Computed ionisation energy and minimum direct gap for films that contain barium

Here we look at 16 films that contain barium. For each one, PBEsol calculations in Quantum ESPRESSO gave the ionisation energy and minimum direct gap shown in the table.

```
crystal,crystal structure,film,ionisation energy (eV),minimum direct gap (eV)
Ba2HF3(11-20),R3m,4.4 Å,4.3,3.521
BaIF(100),P4/nmm,11.5 Å,5.2,3.662
BaSrS2(110),–,"8 Å, Ba at the surface",3.6,2.083
BaSrNF(11-20),R3m,3.8 Å,2.0,0.571
BaSr2O3(10-10),P-3m1,12.8 Å,2.6,1.022
Ba2PbAs2(100),Cmc2_1,4.5 Å,2.6,1.145
BaCO3(100),C2/m,13.5 Å,5.4,3.949
BaH2(010),Pnma,8.2 Å,3.6,2.646
BaCa2S3(11-20),P-3m1,6.2 Å,3.9,1.446
BaTa2O6(100),Pbam,9.1 Å,5.9,3.463
Ba2CaB2O6(100),C2/m,12.6 Å,4.1,3.104
BaSnS2(010),P2_1/c,6.0 Å,4.0,1.963
BaPbO3(100),I4/mcm,6.0 Å,5.5,0.903
BaSrTiSnO6(100),I-4,5.7 Å,5.1,3.122
BaPbH6(11-20),R-3m,3.6 Å,4.5,1.538
RbBa2PCl2(11-20),P-6m2,6.7 Å,2.5,0.479
```

Compare the ionisation energy and minimum direct gap columns: a higher ionisation energy tends to go with a larger minimum direct gap. Not every pair follows this. For BaPbO3(100) and BaH2(010) the ionisation energy is 5.5 eV and 3.6 eV, and the minimum direct gap is 0.903 eV and 2.646 eV, so BaPbO3(100) has the higher ionisation energy but the smaller minimum direct gap. Take the 6 crystals that contain oxygen. Their mean ionisation energy is 4.8 eV, against 3.6 eV for the others.